Here is a table of 10 films that contain oxygen with their minimum direct gap and electron affinity, all calculated with r2SCAN+rVV10 in the unnamed plane-wave code.

```
crystal         crystal structure    film  minimum direct gap (eV)  electron affinity (eV)
Sr3SiO(100)                  Pnma  10.6 Å                      0.2                    1.75
NaCoO2(11-20)                R-3m   7.2 Å                      0.5                    3.26
NaBiO3(11-20)                 R-3   5.6 Å                      1.5                    5.45
MgNiO3(0001)                  R-3   9.0 Å                      1.8                    6.35
ZrTi3O8(010)                 Cmmm  10.0 Å                      1.9                    5.47
TaVO5(010)                 P2_1/m   7.5 Å                      2.1                    4.94
AlInO3(10-10)            P6_3/mmc   5.6 Å                      2.1                    4.13
MgZnO2(010)                Pmc2_1  11.2 Å                      2.2                    3.03
MgZn3O4(11-20)               P3m1   4.9 Å                      2.3                    3.66
ZrTiO4(100)                  Pmma   3.9 Å                      3.6                    4.09
```

For these crystals, knowing the electron affinity does not help much in guessing the minimum direct gap.